For 14 crystals that contain copper, we calculate the density and mean nearest-neighbour distance with PBE, running the calculations in VASP, and collect the results in the table below.

```
crystal,density (g/cm³),mean nearest-neighbour distance (Å)
MgCu2SiO4 (P-3m1),4.58,1.862
CuSnPF (P4/mmm),5.39,2.264
ZnCu2SiSe4 (I-4),5.09,2.381
CuRh2P2I2 (F-43m),6.15,2.411
Al6Co2Ni3Cu (Cm),5.92,2.474
LiIn2Cu3 (P6_3/mmc),6.26,2.542
Ga2Cu (CdI2 type),7.17,2.582
Ni3Cu3Sn2 (R3m),9.11,2.587
InCu6Sn (Pmm2),8.17,2.588
BaCoCuAs2 (I-4m2),6.54,2.610
InNiCuSn (Pmn2_1),8.29,2.636
CuMo3 (Cu3Au type),9.88,2.754
In4CuAg3 (Pmm2),8.25,2.845
InCuAg5Sn (Pmm2),9.41,2.917
```

CuMo3 has the highest density in the table, 9.88 g/cm³, while MgCu2SiO4 has the lowest, 4.58 g/cm³. Where the mean nearest-neighbour distance is larger, the density tends to be higher too. Compare BaCoCuAs2 with Ni3Cu3Sn2. The mean nearest-neighbour distance is larger for BaCoCuAs2, 2.610 Å against 2.587 Å, and still the density of BaCoCuAs2 is lower: 6.54 g/cm³ against 9.11 g/cm³. Whether every one of these crystals can be made is a question such calculations leave open. Some exist only on paper.